### Data for point defects in crystals that contain gallium: outward shift of the neighbours and maximum shift of a host atom

For each of 13 point defects in crystals that contain gallium, the table gives the outward shift of the neighbours and maximum shift of a host atom as calculated with PBEsol in GPAW.

```
crystal       crystal structure                                                            defect  mean outward shift of neighbours (Å)  max. shift of a host atom (Å)
BaLi3GaTe4                P-43m                                      Te vacancy, cell of 35 atoms                                  0.25                          1.338
Ga8Se7S                       –          Ga-on-Se antisite (site 3 of 3), sheet, cell of 32 atoms                                  0.22                          0.272
Y6AlGaC2                  Fm-3m                                       Y vacancy, cell of 29 atoms                                  0.14                          0.142
Ga5InAs6                   P3m1                 In-on-Ga antisite (site 3 of 5), cell of 36 atoms                                  0.12                          0.129
Ga3In3Sb2As4                 Cm       In-on-Ga antisite (next to 3 As and 1 Sb), cell of 24 atoms                                  0.11                          0.128
GaAlAs2                    P3m1                 As-on-Ga antisite (site 1 of 3), cell of 48 atoms                                  0.10                          0.118
SrGa2Te4                   Cccm                        Te vacancy (site 1 of 2), cell of 27 atoms                                  0.10                          0.976
GaIn2Te3                  P-3m1                                      In vacancy, cell of 23 atoms                                  0.03                          0.129
Ga2InAs3                   Pmm2                               As-on-In antisite, cell of 24 atoms                                 -0.01                          0.031
Al5GaAs6                   Pmm2                        Al vacancy (site 2 of 3), cell of 23 atoms                                 -0.22                          0.317
Ga3Sb2As                   P3m1                        Sb vacancy (site 1 of 2), cell of 23 atoms                                 -0.27                          0.902
Ga4TeSeS2                     –  Ga vacancy (next to 1 Ga, 2 S and 1 Se), sheet, cell of 31 atoms                                 -0.30                          1.307
AlGa3SbAs3                   Pm                                      Al vacancy, cell of 31 atoms                                 -0.31                          0.709
```

No clear relation between outward shift of the neighbours and maximum shift of a host atom appears in this table. Averaged over the 3 crystals that contain antimony, the outward shift of the neighbours is -0.16 Å. The average over the others is 0.04 Å. Of the crystals listed, the Te vacancy in BaLi3GaTe4 has the largest outward shift of the neighbours (0.25 Å) and the Al vacancy in AlGa3SbAs3 the smallest (-0.31 Å).